The table below lists the band gap and mean nearest-neighbour distance of 12 crystals that contain indium, as calculated with SCAN in VASP 6.6.1. The mean atomic mass needs no calculation of this kind, since it follows from the formula alone.

```
crystal      structure  mean atomic mass (u)  band gap (eV)  mean nearest-neighbour distance (Å)
In2Bi     antifluorite                146.21            0.0                                 3.21
InAlSb2            R3m                 96.33            0.6                                 2.71
GaIn         CsCl type                 92.27            0.0                                 3.07
KGaIn2           F-43m                 84.62            0.0                                 3.23
InCuSe2          P-4m2                 84.08            0.0                                 2.46
In2AsP              Cm                 83.88            0.4                                 2.58
AlIn2As3         I-4m2                 80.23            0.7                                 2.55
InS           wurtzite                 73.44            0.0                                 2.63
InP        zinc blende                 72.90            1.0                                 2.55
GaIn5N6          P-4m2                 60.66            0.0                                 2.11
ScIn3N4          P-43m                 55.68            1.4                                 2.13
InAlN2           P-6m2                 42.45            1.1                                 2.05
```

On the whole, the mean atomic mass is higher where the mean nearest-neighbour distance is larger, though the tendency is not without exceptions. An exception is InS: its mean nearest-neighbour distance is larger than that of InCuSe2 (2.63 Å against 2.46 Å), yet its mean atomic mass is lower (73.44 u against 84.08 u). The comparison of KGaIn2 with InAlSb2 provides a further case. For KGaIn2 the mean nearest-neighbour distance is 3.23 Å, which is larger than the 2.71 Å found for InAlSb2, and yet the mean atomic mass of KGaIn2, at 84.62 u, is lower than that of InAlSb2, at 96.33 u. Although In2Bi and KGaIn2 are almost alike in mean nearest-neighbour distance (3.21 Å against 3.23 Å), they are clearly apart in mean atomic mass, with 146.21 u and 84.62 u.